**Calculated maximum atomic spin moments of crystals that contain neodymium**

For 7 crystals that contain neodymium, the maximum atomic spin moments were computed with PW91 in FLEUR, and the results appear in the table. All crystal structures had been relaxed beforehand using PBEsol. Unlike the other columns, the mean atomic mass required no calculation beyond the formula.

| crystal | structure | mean atomic mass (u) | max. spin moment of an atom (μB) |
|---|---|---|---|
| NdSm | NiAs type | 147 | 5.867 |
| Nd2Se3 | P-3m1 | 105 | 3.115 |
| Nd2NiSi3 | P-6m2 | 72 | 3.159 |
| Nd2O3 | P-3m1 | 67 | 2.979 |
| NdNi2Si2 | I4/mmm | 64 | 3.114 |
| Nd2CuO4 | I4/mmm | 59 | 2.842 |
| Nd2AlGaO6 | R-3 | 48 | 3.003 |

The maximum atomic spin moment ranged from 2.842 μB for Nd2CuO4 to 5.867 μB for NdSm. Broadly, the crystals with the higher mean atomic masses were also those with the larger maximum atomic spin moments. The tendency did not hold for Nd2Se3 and Nd2NiSi3. Although Nd2Se3 had the higher mean atomic mass, 105 u against 72 u, its maximum atomic spin moment was smaller (3.115 μB against 3.159 μB).